### Volume per atom and elastic constant C13 of crystals that contain lead

The table lists volume per atom and elastic constant C13 for 8 crystals that contain lead, all computed with PET-OMAD-S in UPET 0.3.1.

<table>
<tr><th>crystal</th><th>volume per atom (Å³)</th><th>C13 (GPa)</th></tr>
<tr><td>HgPb2TeS2 (P3m1)</td><td>30.126</td><td>6.5</td></tr>
<tr><td>Ta3Nb3Pb2 (R32)</td><td>18.688</td><td>142.2</td></tr>
<tr><td>GePb5C4 (R3m)</td><td>20.508</td><td>54.1</td></tr>
<tr><td>Ge4SnPb3 (I-42m)</td><td>30.885</td><td>37.1</td></tr>
<tr><td>Ge11Pb3 (R3m)</td><td>26.482</td><td>32.2</td></tr>
<tr><td>SnPb4Te4Se (R3m)</td><td>31.919</td><td>36.0</td></tr>
<tr><td>Ge4SnPb (I-4m2)</td><td>27.589</td><td>38.4</td></tr>
<tr><td>AuRhPb4 (I422)</td><td>23.377</td><td>57.8</td></tr>
</table>

At 142.2 GPa, the elastic constant C13 of Ta3Nb3Pb2 is the highest here. The elastic constant C13 of HgPb2TeS2, 6.5 GPa, is the lowest. The elastic constant C13 and the volume per atom tend to move in opposite directions: higher elastic constant C13, smaller volume per atom. Compare Ge4SnPb3 and Ge11Pb3: the elastic constant C13 of Ge4SnPb3 is higher (37.1 GPa against 32.2 GPa), while its volume per atom is larger (30.885 Å³ against 26.482 Å³). A further case is SnPb4Te4Se, whose elastic constant C13 of 36.0 GPa is higher than the 6.5 GPa of HgPb2TeS2, even though its volume per atom of 31.919 Å³ is larger than the 30.126 Å³ of HgPb2TeS2.